We calculated the mean nearest-neighbour distance and density for 7 crystals of space group P3m1 and collected the results in the table below. The method was PBE, and the program was CP2K. Note for beginners: the mean atomic mass was obtained from the chemical formula alone, not from the calculations.

```
crystal     mean nearest-neighbour distance (Å)  density (g/cm³)  mean atomic mass (u)
B2SbP                                      2.05            4.801                    44
W4MoAs4C                                   2.48           12.591                   114
Sr2GaIn2Pb                                 3.09            5.839                   114
AlCu                                       2.58            5.345                    45
Si5Ge                                      2.37            2.817                    36
InNiAu2Sn                                  2.76           11.001                   137
ZrHf2C2N                                   2.30           10.822                    81
```

When we sorted the crystals by density, the mean atomic mass mostly rose along with it: where the density was higher, the mean atomic mass was usually higher too. The trend breaks for W4MoAs4C and InNiAu2Sn. Although the density of W4MoAs4C is higher (12.591 g/cm³, compared with 11.001 g/cm³ for InNiAu2Sn), the mean atomic mass of W4MoAs4C is lower (114 u, compared with 137 u). Each atom in InNiAu2Sn took up 20.71 Å³, while each atom in W4MoAs4C took up 15.07 Å³. This difference in volume was why InNiAu2Sn was the less dense crystal, even with its heavier atoms, because density is the mean atomic mass over the volume per atom.